### Volume per atom and density of crystals of space group Ama2

We calculated the volume per atom and density of 10 crystals of space group Ama2 with PET-OMat-S in UPET. The results are collected in the table below. Unlike the other columns, the mean atomic mass is fixed by the formula and needs no calculation.

```json
[
  {"crystal": "AgGaS2", "volume per atom (Å³)": 22.43, "density (g/cm³)": 4.47, "mean atomic mass (u)": 60.43},
  {"crystal": "Zn2GeSnAs4", "volume per atom (Å³)": 25.06, "density (g/cm³)": 5.15, "mean atomic mass (u)": 77.72},
  {"crystal": "CdCu2SiTe4", "volume per atom (Å³)": 28.76, "density (g/cm³)": 5.62, "mean atomic mass (u)": 97.25},
  {"crystal": "NbV2Al", "volume per atom (Å³)": 15.21, "density (g/cm³)": 6.05, "mean atomic mass (u)": 55.44},
  {"crystal": "NbV2Ga", "volume per atom (Å³)": 15.07, "density (g/cm³)": 7.28, "mean atomic mass (u)": 66.13},
  {"crystal": "NbV2In", "volume per atom (Å³)": 16.74, "density (g/cm³)": 7.68, "mean atomic mass (u)": 77.40},
  {"crystal": "Nb2VSn", "volume per atom (Å³)": 17.85, "density (g/cm³)": 8.27, "mean atomic mass (u)": 88.87},
  {"crystal": "Ni2CuSn", "volume per atom (Å³)": 13.33, "density (g/cm³)": 9.33, "mean atomic mass (u)": 74.91},
  {"crystal": "HfMnZn", "volume per atom (Å³)": 15.15, "density (g/cm³)": 10.92, "mean atomic mass (u)": 99.60},
  {"crystal": "MnZnW", "volume per atom (Å³)": 13.39, "density (g/cm³)": 12.57, "mean atomic mass (u)": 101.39}
]
```

Crystals with a higher density mostly have a smaller volume per atom. This is a tendency, not a strict rule. CdCu2SiTe4 and AgGaS2 do not follow this tendency. CdCu2SiTe4 has the higher density (5.62 g/cm³ against 4.47 g/cm³), but its volume per atom is larger (28.76 Å³ against 22.43 Å³). Heavier atoms account for the higher density of CdCu2SiTe4. Its mean atomic mass is 97.25 u, while that of AgGaS2 is 60.43 u. Density is mean atomic mass over volume per atom, so CdCu2SiTe4 ends up denser than AgGaS2 despite its larger volume per atom. Among these crystals, the volume per atom ranges from 13.33 Å³ for Ni2CuSn to 28.76 Å³ for CdCu2SiTe4.